**Crystals that contain potassium: calculated densities of states near the Fermi level**

We calculated the densities of states near the Fermi level of 12 crystals that contain potassium at the PBEsol level with ABINIT. The values are listed in the table below. Unlike the other columns, the mean atomic mass is obtained from the formula alone and not from the calculations.

| crystal | structure | DOS within 0.2 eV of the Fermi level (states/eV per atom) | mean atomic mass (u) |
|---|---|---|---|
| KSrZr2O6 | P4/mmm | 0.58 | 40.5 |
| KNaVF6 | F-43m | 0.82 | 25.2 |
| KYIrO4 | I4mm | 0.66 | 54.9 |
| K2OsBr6 | Fm-3m | 0.53 | 83.1 |
| KSrTi2O6 | P4/mmm | 0.45 | 31.8 |
| KSrHf2O6 | P4/mmm | 0.56 | 58.0 |
| KHg | P-1 | 0.46 | 119.8 |
| KLaIrO4 | I4mm | 0.52 | 62.0 |
| KLuIrO4 | I4mm | 0.63 | 67.2 |
| KScIrO4 | I4mm | 0.65 | 48.6 |
| K2PdH4 | I4/mmm | 0.17 | 26.9 |
| K2Sn2TeC | P3m1 | 0.77 | 75.9 |

The values of density of states near the Fermi level span the interval between 0.17 states/eV per atom, for K2PdH4, and 0.82 states/eV per atom, for KNaVF6. No clear relation between the mean atomic mass and the density of states near the Fermi level is apparent in this table. The density of states near the Fermi level neither rises nor falls consistently on going down the group in the series KSrTi2O6 0.45 states/eV per atom, KSrZr2O6 0.58 states/eV per atom, KSrHf2O6 0.56 states/eV per atom.